Crystals of two elements: volume per atom, density and density of states near the Fermi level

The table lists the volume per atom, density and density of states near the Fermi level of 17 crystals of two elements. All values were calculated with HISS in the unnamed code.

| crystal | structure | volume per atom (Å³) | density (g/cm³) | DOS within 0.2 eV of the Fermi level (states/eV per atom) |
|---|---|---|---|---|
| CuAu2 | I4/mmm | 15.70 | 16.1 | 0.2 |
| VW2 | I4/mmm | 14.70 | 15.8 | 0.4 |
| Ru3Mo | P6_3/mmc | 13.53 | 12.2 | 0.8 |
| V2W | I4/mmm | 13.80 | 11.5 | 0.9 |
| AgPd3 | I4/mmm | 15.59 | 11.4 | 0.6 |
| Lu3N2 | R-3m | 16.72 | 11.0 | 0.5 |
| CuPd | CsCl type | 13.51 | 10.4 | 0.2 |
| TaNb6 | I4/mmm | 17.88 | 9.8 | 1.1 |
| Cr3Rh | Pm-3n | 11.90 | 9.0 | 0.7 |
| MoC | WC type | 10.00 | 9.0 | 0.1 |
| NbGe2 | I4/mmm | 15.87 | 8.3 | 0.2 |
| NbSe | NiAs type | 17.30 | 8.2 | 0.6 |
| FeCo | CsCl type | 11.81 | 8.1 | 0.1 |
| MoP | P6_3/mmc | 13.94 | 7.6 | 0.3 |
| V3Co | Pm-3n | 11.91 | 7.4 | 0.3 |
| Cd2Si | antifluorite | 21.95 | 6.4 | 0.1 |
| TiB | I4_1/amd | 10.31 | 4.7 | 0.3 |

There is no obvious link between the density of states near the Fermi level and the volume per atom here. Crystals that contain niobium (3 of them) average 17.02 Å³ in volume per atom, against 13.96 Å³ for the remainder.